## Crystals that contain oxygen: density and degree of spin polarisation near the Fermi level

For 7 crystals that contain oxygen, density and degree of spin polarisation near the Fermi level were calculated with PBEsol using VASP and are tabulated below. The formula alone gives the mean atomic mass. It is not a calculated result.

```
crystal    structure  mean atomic mass (u)  density (g/cm³)  degree of spin polarisation (%)
La2NiRuO6     P4/mmm                 53.36              7.7                              4.5
La2NiGeO6     P4/mmm                 50.51              7.4                             29.7
KCeRu2O6      P4/mmm                 47.74              6.7                             43.6
CrRhS2O2        Cmmm                 41.84              5.3                             58.2
CaTi3O6       P4/mmm                 27.97              4.2                             72.5
Na2CuO2       I4/mmm                 28.30              3.4                             94.6
ZrHfVO6         P3m1                 46.29              7.7                            100.0
```

As the mean atomic mass rises, the degree of spin polarisation near the Fermi level mostly falls. Compared with CaTi3O6, ZrHfVO6 has the higher mean atomic mass (46.29 u against 27.97 u), yet its degree of spin polarisation near the Fermi level of 100.0 % is higher than the 72.5 % of CaTi3O6. The degree of spin polarisation near the Fermi level is highest for ZrHfVO6 (100.0 %) and lowest for La2NiRuO6 (4.5 %).